This table gives the net spin moments per atom of 11 crystals of three elements. The values come from HSE06 calculations run in VASP. A prior relaxation with PBEsol provided the structures for these calculations. The mean atomic mass is not a result of the calculations. It follows from the formula.

```
crystal,structure,mean atomic mass (u),net moment per atom (μB)
Ti3CrN4,Pm-3m,31,0.3
KFeTe2,C2/c,88,0.0
Ti3VS6,R-3,39,0.2
Cs2CrS2,Ibam,76,0.8
BiFeO3,cubic perovskite,63,1.0
Fe2As2O7,C2/m,34,0.7
Mn2SnS4,Cmmm,51,0.0
Co3Ge2S2,R-3m,55,0.1
GdAuSn,half-Heusler,158,2.3
TiVO4,P-42_1m,27,0.2
NaCoF3,Cmcm,28,0.6
```

No clear link between the net spin moment per atom and the mean atomic mass appears in these data.